Below are the change in volume per atom and maximum gap near the Fermi level of 18 point defects in crystals that contain tellurium, as calculated using PBEsol in the unnamed code.

| crystal | crystal structure | defect | change in volume (%) | max. gap near the Fermi level (eV) |
|---|---|---|---|---|
| GaAgTe2 | I-42d | Hg-doped, cell of 32 atoms | 0.837 | 0.23 |
| Cd4TeSe2S | Pm | 12.5% As, +2.25% biaxial strain in the (010) plane | -1.102 | 0.25 |
| Zn5CdTe3Se3 | P3m1 | Bi-doped, cell of 36 atoms | 1.263 | 0.26 |
| HgTe | P3_221 | 8.33% Sb, +2.25% biaxial strain in the (0001) plane | -0.608 | 0.27 |
| GaCuTe2 | I-42d | Ag-doped, cell of 40 atoms | 1.127 | 0.32 |
| AlAgSnTe4 | I-4 | Hg-doped, cell of 35 atoms | -0.700 | 0.33 |
| BaYAgTe3 | Cmcm | Sb-doped, cell of 36 atoms | -0.406 | 0.43 |
| CdTe | zinc blende | Se-doped, cell of 32 atoms | -1.161 | 0.61 |
| Al2CuAgTe4 | I-42m | Zn-doped, cell of 32 atoms | -0.404 | 0.63 |
| Zn2CdTe3 | P6_3mc | Al-doped, cell of 36 atoms | 1.143 | 0.68 |
| In2CdTe4 | I-4 | Ga-doped, cell of 35 atoms | -0.425 | 0.69 |
| MnCd3Te4 | Pmm2 | I-doped, cell of 32 atoms | 0.873 | 0.75 |
| TaCu3Te4 | P-43m | P-doped, cell of 32 atoms | -1.437 | 0.94 |
| AlAgTe2 | I-42d | Cl-doped, cell of 32 atoms | 0.599 | 0.96 |
| Mg2Cd2Te3Se | C2 | 8.33% Sb | -0.055 | 1.01 |
| Ga2TeS2 | I4_1md | Cl-doped, cell of 30 atoms | 0.851 | 1.14 |
| ZnTe | zinc blende | As-doped, cell of 32 atoms | -1.711 | 1.24 |
| MgTe | R3m | Bi-doped, cell of 42 atoms | 0.498 | 1.57 |

At the top of the range for change in volume per atom is Bi-doped Zn5CdTe3Se3, with 1.263 %. At the bottom is As-doped ZnTe, with -1.711 %. Comparing maximum gap near the Fermi level with change in volume per atom across the table shows no obvious pattern. Al-doped Zn2CdTe3 and Ga-doped In2CdTe4 are almost level on maximum gap near the Fermi level, at 0.68 eV and 0.69 eV, yet the change in volume per atom is 1.143 % for the one and -0.425 % for the other. For the 3 entries that contain gallium, the mean change in volume per atom is 0.938 %. The remaining entries have a mean of -0.242 %.